### Net spin moment per atom and density of states near the Fermi level computed for crystals that contain copper

For 13 crystals that contain copper, net spin moment per atom and density of states near the Fermi level were computed at the LDA level with Quantum ESPRESSO 7.5, as listed below. Structures were relaxed beforehand with PBE. The mean atomic mass is derived from the composition alone, not from the calculations.

```
crystal	mean atomic mass (u)	net moment per atom (μB)	DOS within 0.2 eV of the Fermi level (states/eV per atom)
NiCuPt2 (P-6m2)	128.10	0.27	1.4
Ni2CuPt (P-6m2)	94.00	0.33	1.5
CoCuGe2O6 (R3)	36.37	0.40	0.8
AlCoCu (half-Heusler)	49.82	0.17	1.0
Co2NiCu (P-6m2)	60.03	1.01	1.0
RbScCuN2 (P-4m2)	44.40	0.00	0.7
Al2Co2Cu (I4/mmm)	47.08	0.47	0.8
CoNiCu2 (Pmm2)	61.18	0.50	1.1
MnCuAs (P4/nmm)	64.47	0.00	0.3
ZnCuO2 (P-4m2)	40.23	0.19	0.7
CoCuC2 (Amm2)	36.63	0.18	0.7
MnCuTe2 (R-3m)	93.42	1.00	0.4
MnCuS2 (R-3m)	45.65	0.99	0.4
```

No clear relation between mean atomic mass and net spin moment per atom appears in this table. With mean atomic masses of 94.00 u and 93.42 u, Ni2CuPt and MnCuTe2 are almost equal in mean atomic mass, while their net spin moments per atom of 0.33 μB and 1.00 μB differ clearly.